Density of states near the Fermi level, formation energy and volume per atom in crystals of space group Imm2

The density of states near the Fermi level, formation energy and volume per atom of 13 crystals of space group Imm2 were calculated with PBE in SIESTA 5.4.2 and are tabulated below.

<table>
<tr><th>crystal</th><th>DOS within 0.2 eV of the Fermi level (states/eV per atom)</th><th>formation energy (eV/atom)</th><th>volume per atom (Å³)</th></tr>
<tr><td>BaSrCuO3</td><td>0.1</td><td>−2.1292</td><td>16.347</td></tr>
<tr><td>Ti2VCN2</td><td>0.5</td><td>−1.4244</td><td>9.522</td></tr>
<tr><td>Hf2Ti3SiCN3</td><td>0.4</td><td>−1.2827</td><td>13.003</td></tr>
<tr><td>TiNbWN3</td><td>0.5</td><td>−1.1029</td><td>10.287</td></tr>
<tr><td>Hf2Mo3SiCN3</td><td>0.4</td><td>−0.6802</td><td>12.905</td></tr>
<tr><td>Al2CoPt2</td><td>0.7</td><td>−0.5048</td><td>14.091</td></tr>
<tr><td>NbNiPt</td><td>0.7</td><td>−0.5002</td><td>14.725</td></tr>
<tr><td>VNiPt</td><td>0.8</td><td>−0.4391</td><td>13.149</td></tr>
<tr><td>CoNiRuSi6</td><td>0.4</td><td>−0.3544</td><td>13.903</td></tr>
<tr><td>ZrHfNb2W2</td><td>1.0</td><td>−0.0457</td><td>19.344</td></tr>
<tr><td>In5AsN4</td><td>0.1</td><td>0.0155</td><td>18.480</td></tr>
<tr><td>HfSi2SnC2</td><td>0.2</td><td>0.0485</td><td>15.233</td></tr>
<tr><td>Si4Ge3Pb3</td><td>0.2</td><td>0.2668</td><td>27.999</td></tr>
</table>

Si4Ge3Pb3 has the highest formation energy in the table, at 0.2668 eV/atom, and BaSrCuO3 the lowest, at −2.1292 eV/atom. Crystals with a higher formation energy generally have a larger volume per atom. The tendency does not hold for VNiPt and BaSrCuO3: the formation energy of VNiPt is higher (−0.4391 eV/atom against −2.1292 eV/atom), while its volume per atom is smaller (13.149 Å³ against 16.347 Å³).